Gap between filled and empty levels and maximum shift of a host atom of point defects in crystals that contain gallium

Each of the 12 point defects in crystals that contain gallium in the table was calculated with r2SCAN in the unnamed code, and the table gives the resulting gap between filled and empty levels and maximum shift of a host atom.

```
crystal,crystal structure,defect,gap between filled and empty levels (eV),max. shift of a host atom (Å)
AlGa2InO6,Cm,"In-on-Ga antisite (site 2 of 2), cell of 30 atoms",2.577,0.46
Sc3Ga2InN6,P3m1,"Sc-on-In antisite, cell of 48 atoms",1.475,0.05
Sc2GaInO6,R3,"Ga-on-In antisite, cell of 40 atoms",3.943,0.19
Al3Ga2InN6,Pm,"N-on-Al antisite (site 3 of 3), cell of 24 atoms",1.159,0.26
GaIn5Sb2P4,C222,"In vacancy (site 1 of 3), cell of 23 atoms",0.000,0.56
AlGaIn5N7,R3m,"Al-on-In antisite (site 3 of 5), cell of 42 atoms",0.417,0.25
Ga2O3,R-3c,"Li interstitial, cell of 41 atoms",0.000,0.27
Ti3Ga,P6_3/mmc,"Ga vacancy, cell of 23 atoms",0.000,0.05
Ga2Se2S,Imm2,"Se-on-S antisite, cell of 45 atoms",1.688,0.05
AlGa2N3,P6_3mc,"Al vacancy, cell of 47 atoms",0.514,0.27
InGaZnO4,R3m,"Ga-on-Zn antisite, cell of 28 atoms",0.000,0.11
Al2GaIn2P5,R3m,"In-on-Al antisite (site 1 of 2), cell of 30 atoms",1.517,0.16
```

Within this set, there is no evident tendency linking maximum shift of a host atom with gap between filled and empty levels.